The following table brings together 8 point defects in crystals that contain lithium, with substitution energy and maximum gap near the Fermi level for each, as calculated with PBEsol in the program Quantum ESPRESSO 7.5.

```
crystal    crystal structure                                                                 defect  substitution energy (eV)  max. gap near the Fermi level (eV)
LiPb2BiO6                 R3                                             Zr-doped, cell of 30 atoms                    -7.627                                 1.0
LiTaO3                   R3c                                             Nb-doped, cell of 40 atoms                     0.660                                 3.7
LiGeBO4                  I-4    Mg-doped, −1.2% biaxial strain in the (001) plane, cell of 56 atoms                     1.723                                 4.4
CsLi2Cl3                Cmcm                                             Cd-doped, cell of 24 atoms                     3.620                                 2.9
LiZnN           half-Heusler                                             Cd-doped, cell of 48 atoms                     4.196                                 0.3
LiZnP           half-Heusler                                             Pb-doped, cell of 48 atoms                     4.735                                 1.1
Li3TaO4                 C2/c                                             Se-doped, cell of 32 atoms                     4.880                                 2.6
LiAlO2                  R-3m  Si-doped, −0.75% biaxial strain in the (0001) plane, cell of 28 atoms                     5.138                                 5.7
```

The maximum gap near the Fermi level and the substitution energy show no clear connection in this table. Zr-doped LiPb2BiO6 has the lowest substitution energy in the table (-7.627 eV), and Si-doped LiAlO2 the highest (5.138 eV). Here the defects carry no charge, and their energies are calculated for exchange of atoms with the pure elements.